# Computed maximum gap near the Fermi level and maximum atomic spin moment, point defects in crystals that contain selenium

The table gives maximum gap near the Fermi level and maximum atomic spin moment for 11 point defects in crystals that contain selenium, calculated with r2SCAN in VASP. The structures used here were relaxed in advance at the PBEsol level.

```
crystal      crystal structure                                              defect  max. gap near the Fermi level (eV)  max. spin moment of an atom (μB)
CdSeO3                    Pnma                                              25% Sb                                2.24                             0.246
LaLuSc2Se6                P3m1          Sc vacancy (site 2 of 2), cell of 29 atoms                                0.97                             0.308
SrLi4Se2I2              P4/mmm           I vacancy (8-fold site), cell of 35 atoms                                1.82                             0.009
Na3CaLuSe4               P-43m                 Na-on-Lu antisite, cell of 36 atoms                                2.97                             0.198
In4Se3S                      –                                     12.5% Cd, sheet                                1.48                             0.130
YInSe2S                      –                                       25% Ca, sheet                                1.81                             0.068
Sb2Te2Se                     –  Sb vacancy (next to 6 Te), sheet, cell of 34 atoms                                1.06                             0.068
SbSe2                        –                   Bi-doped, sheet, cell of 72 atoms                                0.90                             0.230
Zn2SeS                     R3m                          In-doped, cell of 28 atoms                                1.38                             0.247
Zn2Cd3Se2S3                 Cm                          Sb-doped, cell of 30 atoms                                0.80                             0.245
MgSe               zinc blende                          Au-doped, cell of 54 atoms                                2.42                             0.261
```

Of the crystals listed, the Na-on-Lu antisite in Na3CaLuSe4 has the largest maximum gap near the Fermi level (2.97 eV). The smallest belongs to Sb-doped Zn2Cd3Se2S3 (0.80 eV). In this set, the maximum atomic spin moment does not follow the maximum gap near the Fermi level in any clear way.